In this section we look at 13 crystals that contain molybdenum, whose longitudinal speed of sound and maximum zone-centre phonon frequency without LO shift were calculated with EAM in LAMMPS 22 Jul 2025 and are given in the table below.

| crystal | longitudinal speed of sound (km/s) | max. phonon at Γ, no LO shift (cm⁻¹) |
|---|---|---|
| Ag4Mo (I4/m) | 3.8 | 169.8 |
| AgMo (R-3m) | 4.3 | 190.7 |
| Ta2Mo (CdI2 type) | 4.7 | 193.6 |
| Ta5Mo3 (P4/mmm) | 4.7 | 206.3 |
| Ta2Mo (Fmmm) | 4.7 | 207.6 |
| TaMo2 (P4/mmm) | 5.4 | 219.4 |
| TaW2Mo2 (C2/m) | 5.3 | 237.1 |
| TaW3Mo (Fmm2) | 5.1 | 238.7 |
| TiTaMo2 (Heusler) | 5.5 | 243.2 |
| Ta2WMo2 (Fmmm) | 5.1 | 245.4 |
| WMo6 (R-3) | 6.3 | 263.6 |
| TiTaMo2 (Imm2) | 5.4 | 280.2 |
| Ti3Cu7Mo3 (R3m) | 5.2 | 355.0 |

The longitudinal speed of sound is highest for WMo6, where it reaches 6.3 km/s, and lowest for Ag4Mo, where it comes to 3.8 km/s. The table suggests that the maximum zone-centre phonon frequency without LO shift generally follows the longitudinal speed of sound: crystals whose longitudinal speed of sound is higher mostly have a maximum zone-centre phonon frequency without LO shift that is higher too. The tendency does not hold for TaMo2 and Ta2WMo2. With a higher longitudinal speed of sound (5.4 km/s against 5.1 km/s), TaMo2 still has a lower maximum zone-centre phonon frequency without LO shift (219.4 cm⁻¹ against 245.4 cm⁻¹). The crystals TiTaMo2 (Heusler) and Ti3Cu7Mo3 also go against the tendency. With 5.5 km/s against 5.2 km/s, TiTaMo2 (Heusler) has the higher longitudinal speed of sound of the two, but its maximum zone-centre phonon frequency without LO shift (243.2 cm⁻¹) is lower than the 355.0 cm⁻¹ of Ti3Cu7Mo3. If we separate out the 4 crystals that contain tungsten, their mean longitudinal speed of sound comes to 5.4 km/s, compared with 4.9 km/s for the others.